Given: the band gap, density and mean nearest-neighbour distance of 10 crystals that contain gallium, as calculated with r2SCAN+rVV10 in VASP. The formula alone fixes the mean atomic mass, so it is not a result of the calculations.

| crystal | structure | band gap (eV) | density (g/cm³) | mean atomic mass (u) | mean nearest-neighbour distance (Å) |
|---|---|---|---|---|---|
| GaAlN2 | P3m1 | 3.4 | 4.766 | 31 | 1.903 |
| GaAlP2 | P3m1 | 1.8 | 3.253 | 40 | 2.358 |
| Al2GaP3 | P3m1 | 1.8 | 2.954 | 36 | 2.361 |
| Al2Ga2B3As7 | I-4m2 | 0.9 | 4.790 | 54 | 2.250 |
| Ga3SbAs2 | I-4m2 | 0.5 | 5.438 | 80 | 2.494 |
| Al2GaInSbAsP2 | Cm | 0.3 | 4.280 | 62 | 2.461 |
| BaGa2H2 | P-3m1 | 0.0 | 5.391 | 56 | 1.873 |
| Ga2Sn2Te5 | P-3m1 | 0.0 | 6.424 | 113 | 2.909 |
| Ga2In2SbAs3 | P3m1 | 0.0 | 5.522 | 89 | 2.562 |
| Ga3B3AsN5 | P3m1 | 0.0 | 5.307 | 32 | 1.720 |

Compare GaAlN2 (density 4.766 g/cm³, band gap 3.4 eV) with Al2Ga2B3As7 (density 4.790 g/cm³, band gap 0.9 eV): close in density, clearly apart in band gap. Crystals with a higher density mostly have a smaller band gap. Al2Ga2B3As7 and Al2GaInSbAsP2 go against it. Although the density of Al2Ga2B3As7 (4.790 g/cm³) is higher than that of Al2GaInSbAsP2 (4.280 g/cm³), its band gap (0.9 eV) is larger than the 0.3 eV of Al2GaInSbAsP2. The tendency fails for Ga3SbAs2 and Ga3B3AsN5 too. With 5.438 g/cm³ against 5.307 g/cm³, the density of Ga3SbAs2 is higher, yet its band gap, 0.5 eV, is larger than the 0.0 eV found for Ga3B3AsN5. Those that contain aluminium, 5 in all, average 1.6 eV in band gap. The remaining crystals average 0.1 eV. Whether all these crystals can be made is not shown by such calculations, and some of them exist only on paper.